We calculated the change in volume per atom and maximum atomic spin moment of 8 point defects in crystals that contain indium. The method was r2SCAN+D4, and the program was the unnamed code. The results are in the table.

```
crystal    crystal structure                      defect  change in volume (%)  max. spin moment of an atom (μB)
InAgO2                  R-3m  Cd-doped, cell of 28 atoms                  0.28                              0.07
Ga3InSeS3               P3m1  As-doped, cell of 32 atoms                 -0.46                              0.17
In2S3                   R-3c  Sb-doped, cell of 40 atoms                  2.03                              0.32
Al2GaInN4                 Cm   C-doped, cell of 32 atoms                  0.98                              0.33
InN                 wurtzite  Na-doped, cell of 48 atoms                  0.59                              0.37
In2SeS2               I4_1md   P-doped, cell of 40 atoms                  0.80                              0.45
InGaZnO4                 R3m  Li-doped, cell of 28 atoms                  0.53                              0.54
In2O3                   R-3c                    3.57% Au                  0.14                              0.89
```

The largest change in volume per atom belonged to Sb-doped In2S3. It came to 2.03 %. The smallest belonged to As-doped Ga3InSeS3, at -0.46 %. We looked for a link between maximum atomic spin moment and change in volume per atom. The table showed none that was clear.